The table below lists distance to the site's neighbours and density of states near the Fermi level for 9 point defects in crystals that contain indium, all calculated with HSEsol in the unnamed plane-wave code.

```
crystal	crystal structure	defect	mean distance to neighbours (Å)	DOS within 0.4 eV of the Fermi level (states/eV per atom)
InNi	CsCl type	Al-doped, cell of 32 atoms	2.5436	0.31
InP	rock salt	N-doped, cell of 32 atoms	2.5745	0.30
In8As5N3	I-4m2	Te-doped, cell of 32 atoms	2.7507	0.07
ScInPdPt	F-43m	Cd-doped, cell of 32 atoms	2.8226	0.38
In3Au4Sn3	P3m1	Ag-doped, cell of 30 atoms	2.8308	0.31
In2Pt	antifluorite	Al-doped, cell of 24 atoms	2.8365	0.32
In2Ag	I4/mcm	Cd-doped, cell of 24 atoms	2.9668	0.33
Ca2In8Ag	P4/mmm	Ge-doped, cell of 44 atoms	3.2423	0.36
In	I4/mmm	12.5% Gd	3.2814	0.41
```

At one end of the density of states near the Fermi level range we find In with 12.5% Gd with 0.41 states/eV per atom, and at the other end Te-doped In8As5N3 with 0.07 states/eV per atom. There is a clear tendency in the table for a larger distance to the site's neighbours to come with a higher density of states near the Fermi level. The tendency does not hold for Te-doped In8As5N3 and Al-doped InNi. The distance to the site's neighbours is 2.7507 Å for Te-doped In8As5N3 and 2.5436 Å for Al-doped InNi, while the density of states near the Fermi level is 0.07 states/eV per atom and 0.31 states/eV per atom respectively, so the density of states near the Fermi level of Te-doped In8As5N3 is lower.